## Bulk modulus, mean nearest-neighbour distance, Debye temperature and elastic constant C33 of crystals that contain oxygen

Table 1 lists the bulk modulus, mean nearest-neighbour distance, Debye temperature and elastic constant C33 of 6 crystals that contain oxygen, calculated at the MACE-MPA-0+D3(BJ) level with MACE.

```
crystal,structure,bulk modulus (GPa),mean nearest-neighbour distance (Å),elastic Debye temperature (K),C33 (GPa)
MgZn3CdO5,R3m,119,1.999,365.09,213.68
Mg3Zn4CdO8,P3m1,125,1.987,397.14,172.66
Pb4BiSb3O14,R-3m,130,2.219,354.95,202.45
ScIn3O6,R3,163,2.114,461.59,214.77
BaSr2Ti4PbO12,P4/mmm,180,2.128,594.37,314.66
LuAl3O6,R3,199,1.901,647.11,307.28
```

Of all entries, LuAl3O6 has the highest Debye temperature (647.11 K) and Pb4BiSb3O14 the lowest (354.95 K). A higher bulk modulus is, for most entries, accompanied by a higher Debye temperature. Exceptions do occur. Pb4BiSb3O14 has a higher bulk modulus than MgZn3CdO5 (130 GPa against 119 GPa), yet its Debye temperature is lower (354.95 K against 365.09 K).